Computed static permittivity, volume per atom and lattice parameter c for crystals of space group Cc that contain nitrogen

I ran PBEsol calculations in VASP for 8 crystals of space group Cc that contain nitrogen, and the table below gives the static permittivity, volume per atom and lattice parameter c that came out of them.

```
crystal   static relative permittivity  volume per atom (Å³)   c (Å)
Ti2N2O                           53.75                10.321  5.5004
HfSiGeN4                         14.93                11.385  5.6512
SiGeSnN4                         14.05                11.898  5.9538
TiGeN2O                           9.27                15.408  5.2411
ZrSiN2O                           9.16                15.341  5.3465
TiSiN2O                           9.04                14.115  5.0889
HfGeN2O                           7.47                17.014  5.4030
SiGeN2O                           6.82                12.889  4.9910
```

The static permittivity tends to move opposite to the volume per atom, in the sense that crystals whose volume per atom is larger mostly have a lower static permittivity. TiGeN2O and SiGeN2O go against the trend. With a volume per atom of 15.408 Å³, TiGeN2O lies above SiGeN2O at 12.889 Å³, while its static permittivity is higher, at 9.27 against 6.82. Of all the crystals in the table, HfGeN2O has the largest volume per atom, at 17.014 Å³, while Ti2N2O has the smallest, at 10.321 Å³.